### Results for crystals with the rock-salt structure: shear modulus and lattice parameter a

Here are 18 crystals with the rock-salt structure with their shear modulus and lattice parameter a, calculated with r2SCAN using the unnamed code. Keep in mind that the mean atomic mass comes from the formula, not from the calculations.

| crystal | shear modulus (GPa) | a (Å) | mean atomic mass (u) |
|---|---|---|---|
| ScN | 169 | 4.50 | 29.48 |
| NbP | 89 | 5.07 | 61.94 |
| CdO | 53 | 4.71 | 64.20 |
| SnC | 115 | 4.75 | 65.36 |
| SnN | 54 | 4.85 | 66.36 |
| SnP | 40 | 5.55 | 74.84 |
| MgTe | 34 | 5.95 | 75.95 |
| BaS | 26 | 6.43 | 84.70 |
| CeS | 56 | 5.69 | 86.09 |
| InSe | 12 | 5.86 | 96.90 |
| SnSe | 32 | 6.01 | 98.84 |
| GeTe | 46 | 5.97 | 100.11 |
| BaSe | 23 | 6.65 | 108.15 |
| YTe | 26 | 6.17 | 108.25 |
| LaSe | 34 | 6.11 | 108.94 |
| TlCl | 7 | 6.44 | 119.91 |
| BaTe | 18 | 7.06 | 132.47 |
| TlI | 6 | 7.05 | 165.64 |

There is a tendency for a larger lattice parameter a to come with a lower shear modulus. LaSe doesn't follow this. Its lattice parameter a is larger than that of InSe (6.11 Å against 5.86 Å), yet its shear modulus, 34 GPa, is higher than the 12 GPa of InSe. In terms of shear modulus, the range runs from 6 GPa for TlI up to 169 GPa for ScN.